Using PBEsol in VASP, I worked out the change in volume per atom and maximum gap near the Fermi level for 14 point defects in crystals that contain arsenic, and these calculated values make up the table below.

| crystal | crystal structure | defect | change in volume (%) | max. gap near the Fermi level (eV) |
|---|---|---|---|---|
| Al2In3AsP4 | Cm | Zn-doped, cell of 30 atoms | -1.72 | 1.14 |
| Al3AsP2 | Imm2 | 20% S | -1.39 | 1.39 |
| BAs | zinc blende | S-doped, cell of 32 atoms | -1.15 | 1.17 |
| Al7Sb6As | R3m | 3.57% Zn | -0.26 | 0.36 |
| Ga4As2PN | I-4 | C-doped, cell of 32 atoms | 0.35 | 0.45 |
| AlInAsP | R3m | Mg-doped, −1.5% biaxial strain in the (0001) plane, cell of 28 atoms | 0.42 | 0.75 |
| RuAs2 | Pnnm | Ir-doped, cell of 24 atoms | 0.42 | 0.41 |
| Ga2AsP | P-4m2 | Si-doped, cell of 32 atoms | 0.55 | 0.98 |
| AlAs | Cmc2_1 | Hg-doped, −1% biaxial strain in the (10-10) plane, cell of 32 atoms | 0.79 | 1.31 |
| Ag3AsS3 | R3c | Pb-doped, cell of 28 atoms | 0.80 | 0.75 |
| CsLaAsCl | R3m | Br-doped, cell of 28 atoms | 0.84 | 1.52 |
| Al2GaAsP2 | Imm2 | Mg-doped, cell of 30 atoms | 0.98 | 1.19 |
| Al3As2P | P3m1 | 8.33% Sn | 1.64 | 1.04 |
| Al2SbAs | C222 | Sn-doped, cell of 24 atoms | 1.93 | 0.53 |

In this table there is no clear relationship between the change in volume per atom and the maximum gap near the Fermi level. Although the change in volume per atom of Hg-doped AlAs (0.79 %) is very close to that of Pb-doped Ag3AsS3 (0.80 %), the maximum gap near the Fermi level is quite different: 1.31 eV against 0.75 eV. The change in volume per atom ranges from -1.72 % for Zn-doped Al2In3AsP4 up to 1.93 % for Sn-doped Al2SbAs.